**Calculated Poisson's ratio, shear modulus, mean nearest-neighbour distance and minimum optical phonon frequency of crystals of three elements**

Calculations with PET-OMat-S in UPET gave the Poisson's ratio, shear modulus, mean nearest-neighbour distance and minimum optical phonon frequency of 12 crystals of three elements. These values are collected in the table.

```json
[
  {"crystal": "CeCrRu (Imma)", "Poisson's ratio": 0.429, "shear modulus (GPa)": 18.77, "mean nearest-neighbour distance (Å)": 2.6037, "min. optical phonon at Γ (cm⁻¹)": -91.64},
  {"crystal": "TiBiO3 (cubic perovskite)", "Poisson's ratio": 0.355, "shear modulus (GPa)": 57.75, "mean nearest-neighbour distance (Å)": 2.1467, "min. optical phonon at Γ (cm⁻¹)": -86.07},
  {"crystal": "Ta5VC6 (C2/m)", "Poisson's ratio": 0.267, "shear modulus (GPa)": 169.94, "mean nearest-neighbour distance (Å)": 2.2027, "min. optical phonon at Γ (cm⁻¹)": -67.99},
  {"crystal": "NiPdSn8 (C222)", "Poisson's ratio": 0.325, "shear modulus (GPa)": 19.24, "mean nearest-neighbour distance (Å)": 2.7520, "min. optical phonon at Γ (cm⁻¹)": 44.40},
  {"crystal": "Mn2Cr2C (P4/mmm)", "Poisson's ratio": 0.219, "shear modulus (GPa)": 128.58, "mean nearest-neighbour distance (Å)": 2.0289, "min. optical phonon at Γ (cm⁻¹)": 52.05},
  {"crystal": "AlCuAg2 (Cm)", "Poisson's ratio": 0.359, "shear modulus (GPa)": 31.95, "mean nearest-neighbour distance (Å)": 2.6331, "min. optical phonon at Γ (cm⁻¹)": 65.56},
  {"crystal": "TiCrN2 (P-3m1)", "Poisson's ratio": 0.247, "shear modulus (GPa)": 137.17, "mean nearest-neighbour distance (Å)": 2.0812, "min. optical phonon at Γ (cm⁻¹)": 97.08},
  {"crystal": "TiMoGe (P-62m)", "Poisson's ratio": 0.333, "shear modulus (GPa)": 63.37, "mean nearest-neighbour distance (Å)": 2.6082, "min. optical phonon at Γ (cm⁻¹)": 110.44},
  {"crystal": "ZrV2N3 (P-3m1)", "Poisson's ratio": 0.289, "shear modulus (GPa)": 114.36, "mean nearest-neighbour distance (Å)": 2.1253, "min. optical phonon at Γ (cm⁻¹)": 124.88},
  {"crystal": "Al2NiCu (Heusler)", "Poisson's ratio": 0.323, "shear modulus (GPa)": 56.26, "mean nearest-neighbour distance (Å)": 2.5334, "min. optical phonon at Γ (cm⁻¹)": 142.75},
  {"crystal": "AlCo2Ir (P4/mmm)", "Poisson's ratio": 0.275, "shear modulus (GPa)": 101.69, "mean nearest-neighbour distance (Å)": 2.5073, "min. optical phonon at Γ (cm⁻¹)": 146.56},
  {"crystal": "NbMnB2 (Amm2)", "Poisson's ratio": 0.217, "shear modulus (GPa)": 165.16, "mean nearest-neighbour distance (Å)": 2.0427, "min. optical phonon at Γ (cm⁻¹)": 228.24}
]
```

The Poisson's ratio tends to fall as the shear modulus rises. It is mostly lower where the shear modulus is higher. TiBiO3 is an exception. Its shear modulus is higher than that of NiPdSn8, 57.75 GPa against 19.24 GPa. Yet its Poisson's ratio is higher, 0.355 against 0.325. The phonon table lists imaginary frequencies as negative numbers. Any such value means the structure is not stable in this arrangement.